**Longitudinal speed of sound, shear modulus, Poisson's ratio and volume per atom of crystals of four elements**

Below are 9 crystals of four elements with their longitudinal speed of sound, shear modulus, Poisson's ratio and volume per atom, all computed with PET-OMat-S using UPET 0.3.1.

```
crystal             longitudinal speed of sound (km/s)  shear modulus (GPa)  Poisson's ratio  volume per atom (Å³)
Nb4WCN4 (P3m1)                                    7.81                192.8           0.2447                 11.08
Ta5VC2N4 (Cm)                                     6.42                167.6           0.2595                 11.45
Ti2TaWN2 (P4mm)                                   5.55                 91.5           0.3106                 12.53
Ba2Zr2Ge3O12 (R-3)                                5.25                 43.1           0.3209                 12.77
Al3GaSbAs3 (Amm2)                                 5.08                 35.3           0.2485                 25.28
Al2InSbAs2 (Imm2)                                 4.56                 28.3           0.2778                 27.50
Cd4Hg2Se5S (P3m1)                                 3.29                 15.2           0.3476                 29.58
CdSnPbSe3 (Cm)                                    2.91                 17.2           0.2886                 27.35
Hg4Te2SeS (P3m1)                                  2.73                 13.2           0.3430                 32.86
```

Of all entries, Cd4Hg2Se5S reaches the highest Poisson's ratio, 0.3476, while Nb4WCN4 has the lowest Poisson's ratio, 0.2447. In this table, a higher Poisson's ratio usually comes with a lower shear modulus. The tendency fails for Ti2TaWN2 compared with Al3GaSbAs3. Its Poisson's ratio is higher (0.3106 against 0.2485), but its shear modulus is higher (91.5 GPa against 35.3 GPa). Ba2Zr2Ge3O12 is another exception: its Poisson's ratio is higher than that of Al2InSbAs2 (0.3209 against 0.2778), yet its shear modulus, 43.1 GPa, is higher than the 28.3 GPa of Al2InSbAs2. The 3 crystals that contain selenium have a mean Poisson's ratio of 0.3264, the others one of 0.2770. Close in Poisson's ratio (0.2447, 0.2485), Nb4WCN4 and Al3GaSbAs3 are clearly apart in shear modulus (192.8 GPa, 35.3 GPa).